## Calculated minimum direct gap, ionisation energy and electron affinity of films that contain oxygen

Set out below are the minimum direct gap, ionisation energy and electron affinity of 6 films that contain oxygen. Every value was calculated with VASP, using HSEsol. Before these calculations, the structures were relaxed using LDA.

\begin{tabular}{lrrrrr}
\hline
crystal & crystal structure & film & minimum direct gap (eV) & ionisation energy (eV) & electron affinity (eV) \\
\hline
ScAlCu2O4(11-20) & P-3m1 & 7.5 Å & 3.1 & 4.95 & 1.929 \\
Hf3TiO8(010) & Immm & 10.0 Å & 3.8 & 8.37 & 4.637 \\
SiO2(001) & P4\_12\_12 & 6.9 Å & 5.4 & 9.18 & 3.784 \\
HfTiO4(100) & I-4m2 & 3.9 Å & 5.8 & 8.34 & 2.898 \\
TaNO(001) & P2\_1/c & 10.1 Å & 2.9 & 7.73 & 4.903 \\
Mg2CdO3(10-10) & P-3m1 & 10.6 Å & 0.5 & 4.22 & 3.766 \\
\hline
\end{tabular}

The ionisation energy and the minimum direct gap broadly rise together: where the one is higher, the other is usually larger as well. Compare Hf3TiO8(010) with HfTiO4(100): the ionisation energy is higher for Hf3TiO8(010) (8.37 eV, against 8.34 eV), whereas the minimum direct gap is smaller (3.8 eV, against 5.8 eV).